Calculated maximum shift of a host atom and outward shift of the neighbours for point defects in crystals that contain nitrogen

Using SevenNet with SevenNet-l3i5, I calculated the maximum shift of a host atom and outward shift of the neighbours of 13 point defects in crystals that contain nitrogen, as listed below.

| crystal | crystal structure | defect | max. shift of a host atom (Å) | mean outward shift of neighbours (Å) |
|---|---|---|---|---|
| ZrN | rock salt | N vacancy, cell of 31 atoms | 0.01 | 0.011 |
| ZrHf2TiN4 | C2/m | Ti-on-Zr antisite, cell of 32 atoms | 0.05 | -0.040 |
| ZrHf3N4 | Pm-3m | N vacancy (next to 4 Hf and 2 Zr), cell of 31 atoms | 0.05 | -0.019 |
| Al5GaN6 | Cm | Ga-on-Al antisite (site 3 of 5), cell of 36 atoms | 0.06 | 0.052 |
| SiGe5N8 | I-4 | Ge vacancy (site 1 of 2), cell of 27 atoms | 0.12 | 0.064 |
| Ti2N | P4_2/mnm | Ti vacancy, cell of 23 atoms | 0.18 | 0.139 |
| TaMo3N4 | P-6m2 | Mo vacancy (site 2 of 2), cell of 31 atoms | 0.18 | -0.002 |
| NbW2C2N | P3m1 | W vacancy (next to 3 C and 3 N), cell of 23 atoms | 0.22 | 0.091 |
| Si3Ge3N8 | R3 | N vacancy (next to 2 Ge and 1 Si), cell of 27 atoms | 0.26 | -0.158 |
| GaIn3N4 | P3m1 | Ga vacancy, cell of 31 atoms | 0.30 | 0.277 |
| La4B2N5 | C2/m | La vacancy (10-fold site), cell of 32 atoms | 0.33 | 0.144 |
| Ga2InN3 | P3m1 | Ga-on-N antisite (site 1 of 6), cell of 36 atoms | 0.37 | 0.340 |
| GaIn2N3 | Imm2 | Ga vacancy, cell of 29 atoms | 0.39 | 0.264 |

Crystals with a larger outward shift of the neighbours mostly had a larger maximum shift of a host atom as well. One exception was the Ga-on-Al antisite in Al5GaN6: its outward shift of the neighbours was larger than that of the N vacancy in Si3Ge3N8 (0.052 Å against -0.158 Å), yet its maximum shift of a host atom was smaller (0.06 Å against 0.26 Å). The 3 crystals that contain indium had a mean maximum shift of a host atom of 0.35 Å, against 0.15 Å for the rest.